# Calculated minimum optical phonon frequency and elastic constant C11 for crystals that contain phosphorus

What follows is a table of minimum optical phonon frequency and elastic constant C11 for 9 crystals that contain phosphorus, computed with SevenNet-0 in SevenNet.

```json
[
  {"crystal": "Cs3PBr6", "structure": "Fm-3m", "min. optical phonon at Γ (cm⁻¹)": -29.11, "C11 (GPa)": 27.96},
  {"crystal": "Co2P", "structure": "antifluorite", "min. optical phonon at Γ (cm⁻¹)": 212.43, "C11 (GPa)": 281.09},
  {"crystal": "Li2Cd2PN", "structure": "R3m", "min. optical phonon at Γ (cm⁻¹)": 74.67, "C11 (GPa)": 76.04},
  {"crystal": "Mg3P2", "structure": "P-3m1", "min. optical phonon at Γ (cm⁻¹)": 100.49, "C11 (GPa)": 115.84},
  {"crystal": "Al2GaIn2P5", "structure": "R3m", "min. optical phonon at Γ (cm⁻¹)": 42.50, "C11 (GPa)": 113.06},
  {"crystal": "SmB5P", "structure": "P4mm", "min. optical phonon at Γ (cm⁻¹)": 78.98, "C11 (GPa)": 255.85},
  {"crystal": "HfTiPC", "structure": "P4/mmm", "min. optical phonon at Γ (cm⁻¹)": -289.38, "C11 (GPa)": 332.84},
  {"crystal": "Ga2In3P5", "structure": "R3m", "min. optical phonon at Γ (cm⁻¹)": 40.80, "C11 (GPa)": 96.96},
  {"crystal": "YPbPS", "structure": "P4/mmm", "min. optical phonon at Γ (cm⁻¹)": 39.71, "C11 (GPa)": 123.15}
]
```

Of the crystals in the table, Co2P has the highest minimum optical phonon frequency (212.43 cm⁻¹) and HfTiPC the lowest minimum optical phonon frequency (-289.38 cm⁻¹). Knowing the elastic constant C11 of a crystal here tells you little about its minimum optical phonon frequency. Before you use these phonon frequencies, keep in mind that any negative value stands for an imaginary frequency. Such a frequency shows that the structure given here is not stable.